This page collects calculated density of states near the Fermi level and work function for 6 films with (100) faces. The calculations used optB88-vdW as implemented in CP2K. Structures come from an earlier relaxation with PBEsol.

```json
[
  {"crystal": "CuSe2(100)", "crystal structure": "Pnnm", "film": "9.9 Å", "DOS within 0.2 eV of the Fermi level (states/eV per atom)": 0.6, "work function (eV)": 5.14},
  {"crystal": "PtSi(100)", "crystal structure": "Pnma", "film": "11.2 Å", "DOS within 0.2 eV of the Fermi level (states/eV per atom)": 0.3, "work function (eV)": 5.17},
  {"crystal": "TiGe2(100)", "crystal structure": "Fddd", "film": "6.3 Å", "DOS within 0.2 eV of the Fermi level (states/eV per atom)": 0.9, "work function (eV)": 4.23},
  {"crystal": "RhGe(100)", "crystal structure": "Pnma", "film": "8.5 Å", "DOS within 0.2 eV of the Fermi level (states/eV per atom)": 0.7, "work function (eV)": 4.82},
  {"crystal": "WMoSi4(100)", "crystal structure": "C2/m", "film": "3.9 Å", "DOS within 0.2 eV of the Fermi level (states/eV per atom)": 1.1, "work function (eV)": 4.57},
  {"crystal": "TaNbAsP(100)", "crystal structure": "Imm2", "film": "8.4 Å", "DOS within 0.2 eV of the Fermi level (states/eV per atom)": 0.6, "work function (eV)": 4.97}
]
```

Sorting by work function roughly reverses the order by density of states near the Fermi level: a larger work function mostly goes with a lower density of states near the Fermi level. WMoSi4(100) and TiGe2(100) break the pattern. WMoSi4(100) has the larger work function, 4.57 eV to 4.23 eV, but its density of states near the Fermi level is higher, 1.1 states/eV per atom to 0.9 states/eV per atom. The highest density of states near the Fermi level in the table belongs to WMoSi4(100) (1.1 states/eV per atom), the lowest to PtSi(100) (0.3 states/eV per atom).